Debye temperature and volume per atom of 9 crystals that contain silicon, from rigid-ion Morse calculations in LAMMPS.

| crystal | elastic Debye temperature (K) | volume per atom (Å³) |
|---|---|---|
| SnSiO4 (P6_3mc) | 359.5 | 22.530 |
| TiSiO4 (F-43m) | 519.8 | 20.018 |
| TiSiO4 (Pmma) | 510.7 | 19.981 |
| SiO2 (P6_222) | 409.9 | 13.846 |
| ZnSiO3 (Amm2) | 551.3 | 12.661 |
| SiSn3O8 (P2) | 586.3 | 10.936 |
| ZrTiSiSnO8 (P-1) | 721.7 | 10.837 |
| Sr2SiGeO6 (Fm-3m) | 607.6 | 10.828 |
| Li2Al2Si3GeO12 (P1) | 661.0 | 10.038 |

ZrTiSiSnO8 tops the table in Debye temperature with 721.7 K, and SnSiO4 comes last with 359.5 K. On the whole, the higher the Debye temperature, the smaller the volume per atom. An exception is TiSiO4 (F-43m): its Debye temperature is higher than that of SiO2 (519.8 K against 409.9 K), yet its volume per atom is larger (20.018 Å³ against 13.846 Å³). Whether each of these crystals can be made is not shown by such calculations, and some are known only on paper.